The table that follows reports the density, formation energy, mean nearest-neighbour distance and band gap of 10 crystals of four elements, each calculated with PBEsol in VASP.

```
crystal       structure  density (g/cm³)  formation energy (eV/atom)  mean nearest-neighbour distance (Å)  band gap (eV)
Sr2VInO6          Fm-3m            5.778                       -2.53                                 2.08          1.651
Sn2Pb8Te5Se5         Cm            7.996                       -0.42                                 3.07          0.204
Fe5Ni4AgPt2        Pmm2           11.550                       -0.02                                 2.55          0.000
Cs2Ge2Br3Cl3      P-4m2            4.112                       -1.32                                 2.87          0.444
Ti5Pt5Si2Ge3        R3m            9.695                       -0.93                                 2.53          0.888
GaAuPdSn           P3m1           10.632                       -0.35                                 2.65          0.000
Ag2WSnO6            R-3            8.558                       -1.35                                 2.02          1.685
Ba2MgSO6          Fm-3m            6.046                       -2.22                                 1.97          1.511
TaWMo2N2         P2_1/m           13.522                       -0.59                                 2.14          0.000
La2SeSO          Pmn2_1            5.767                       -2.67                                 2.58          1.837
```

There is a broad tendency for the band gap to be smaller in crystals whose formation energy is higher. The trend does not hold for Sn2Pb8Te5Se5 and TaWMo2N2. Although the formation energy of Sn2Pb8Te5Se5, -0.42 eV/atom, is higher than that of TaWMo2N2, -0.59 eV/atom, its band gap is larger, at 0.204 eV against 0.000 eV. For the 4 crystals that contain oxygen, the mean band gap comes to 1.671 eV, against 0.256 eV for all others.

Measured band gaps are usually larger than those obtained with PBEsol.